For this report I calculated the defect formation energy and gap between filled and empty levels of 7 point defects in crystals that contain selenium, using PBE+D3(BJ) in Quantum ESPRESSO 7.5, and the results are gathered in the table below.

```
crystal    crystal structure                                              defect  defect formation energy (eV)  gap between filled and empty levels (eV)
BiSb3Se6                 R3m   Bi-on-Se antisite (site 6 of 6), cell of 30 atoms                          1.91                                     0.000
BiSbTe2Se                R3m          Te vacancy (site 2 of 4), cell of 29 atoms                          1.70                                     0.361
SiSe2                 P2_1/c          Se vacancy (site 4 of 4), cell of 23 atoms                          1.26                                     1.886
Sb2Te2Se                 R3m  Te-on-Sb antisite (next to 6 Te), cell of 35 atoms                          0.91                                     0.000
SbSeI                   Pnma                  I-on-Se antisite, cell of 24 atoms                          0.77                                     0.000
Al2SeS                   R3m                  S-on-Se antisite, cell of 28 atoms                         -0.61                                     1.288
GeSn2Se6                C2/m                    F interstitial, cell of 28 atoms                         -2.13                                     0.000
```

Knowing the gap between filled and empty levels of a crystal in this table does not say much about its defect formation energy. In these results the defects are neutral, and the energies correspond to atoms being exchanged with the pure elements.